**Distance to the site's neighbours and maximum gap near the Fermi level for point defects in crystals that contain tin**

The table lists the distance to the site's neighbours and maximum gap near the Fermi level of 12 point defects in crystals that contain tin. All values were calculated with r2SCAN+rVV10 in the unnamed code.

| crystal | crystal structure | defect | mean distance to neighbours (Å) | max. gap near the Fermi level (eV) |
|---|---|---|---|---|
| Sn4Se7S | – | Bi-doped, sheet, cell of 36 atoms | 2.990 | 0.251 |
| CdAg2SnSeS3 | Cm | 16.7% Cl | 2.771 | 0.304 |
| Cu2ZnSnS4 | I-42m | Ag-doped, cell of 40 atoms | 2.493 | 0.332 |
| Cu2ZnSnSe4 | I-4 | Cd-doped, cell of 32 atoms | 2.608 | 0.342 |
| CdCuAgSnSe4 | I-4 | Cl-doped, cell of 40 atoms | 2.706 | 0.367 |
| Ge4SnTe4S | R3m | Sb-doped, cell of 30 atoms | 2.765 | 0.438 |
| SnPb3O6 | R-3 | As-doped, cell of 40 atoms | 1.878 | 0.566 |
| Pt2Sn3S10 | C2/m | As-doped, cell of 45 atoms | 2.652 | 0.880 |
| ZnSnP2 | I-42d | Ti-doped, cell of 40 atoms | 2.396 | 1.028 |
| SnS2 | CdI2 type | 16.7% Si | 2.361 | 1.549 |
| Sn2AsPCl2 | Pm | 25% S | 2.560 | 1.595 |
| Ba2SnO4 | I4/mmm | Pb-doped, cell of 35 atoms | 2.151 | 2.855 |

A larger maximum gap near the Fermi level usually goes with a smaller distance to the site's neighbours in this table. Compare Sn2AsPCl2 with 25% S and As-doped SnPb3O6. Sn2AsPCl2 with 25% S has the larger maximum gap near the Fermi level, 1.595 eV against 0.566 eV. Its distance to the site's neighbours, 2.560 Å, is still larger than the 1.878 Å of As-doped SnPb3O6. Split the table by whether the crystals contain selenium. The 4 that do have a mean distance to the site's neighbours of 2.769 Å. The others have 2.407 Å.